The following density, formation energy and mean nearest-neighbour distance values were obtained from UPET calculations with PET-OMat-S. The set comprised 10 crystals that contain indium.

\begin{tabular}{lrrrr}
\hline
crystal & structure & density (g/cm³) & formation energy (eV/atom) & mean nearest-neighbour distance (Å) \\
\hline
Sc4InBN6 & P3m1 & 3.952 & -1.053 & 1.99 \\
Ga2In2As3P & Cm & 4.994 & -0.250 & 2.52 \\
AlIn3Sb4 & Cm & 5.109 & -0.109 & 2.79 \\
AlGa3In2Sb6 & Pmm2 & 5.149 & -0.120 & 2.73 \\
InS & rock salt & 5.293 & -0.411 & 2.85 \\
Ga4InSb5 & Cm & 5.316 & -0.128 & 2.71 \\
In2GeTe4 & I-4m2 & 6.101 & -0.125 & 2.90 \\
In2TeN & R-3m & 7.356 & 0.261 & 2.64 \\
Li4InAuPb2 & R-3m & 8.049 & -0.338 & 2.84 \\
RbIn6Au4 & P-6m2 & 9.589 & -0.281 & 2.96 \\
\hline
\end{tabular}

Across these crystals, the density gave no useful indication of the formation energy. The upper end of the formation energy range was 0.261 eV/atom, for In2TeN. The lower end was -1.053 eV/atom, for Sc4InBN6.